**Calculated elastic constant C13, shear modulus, elastic constant C33 and formation energy for crystals that contain lead**

What follows is a table of 8 crystals that contain lead. The elastic constant C13, shear modulus, elastic constant C33 and formation energy in it were calculated at the MACE-MPA-0 level with MACE 0.3.16.

| crystal | structure | C13 (GPa) | shear modulus (GPa) | C33 (GPa) | formation energy (eV/atom) |
|---|---|---|---|---|---|
| CsPbI2Cl | P4/mmm | 7.2 | 7 | 42.9 | −1.323 |
| Mn2AlGaPb2 | P4mm | 24.7 | 21 | 45.3 | 0.100 |
| GePb4 | R-3m | 24.8 | 6 | 40.3 | 0.290 |
| CdSnPb4Te6 | P-3m1 | 29.8 | 16 | 59.1 | −0.390 |
| Ba2GePbO6 | P4/mmm | 72.2 | 70 | 197.3 | −2.008 |
| HfNbPb2O6 | I4mm | 77.9 | 34 | 137.4 | −2.394 |
| Ba4Hf5PbO15 | P4/mmm | 91.7 | 94 | 304.6 | −3.362 |
| TaNbAl2Pb4O12 | I4/mmm | 114.4 | 94 | 247.9 | −2.290 |

On the whole, elastic constant C33 and formation energy move in opposite directions here. Where the elastic constant C33 is higher, the formation energy is usually lower. Mn2AlGaPb2 and CsPbI2Cl go against the trend. The elastic constant C33 is higher for Mn2AlGaPb2 (45.3 GPa versus 42.9 GPa), but the formation energy of Mn2AlGaPb2 (0.100 eV/atom) is higher than that of CsPbI2Cl (−1.323 eV/atom). The formation energy ranges from −3.362 eV/atom for Ba4Hf5PbO15 up to 0.290 eV/atom for GePb4.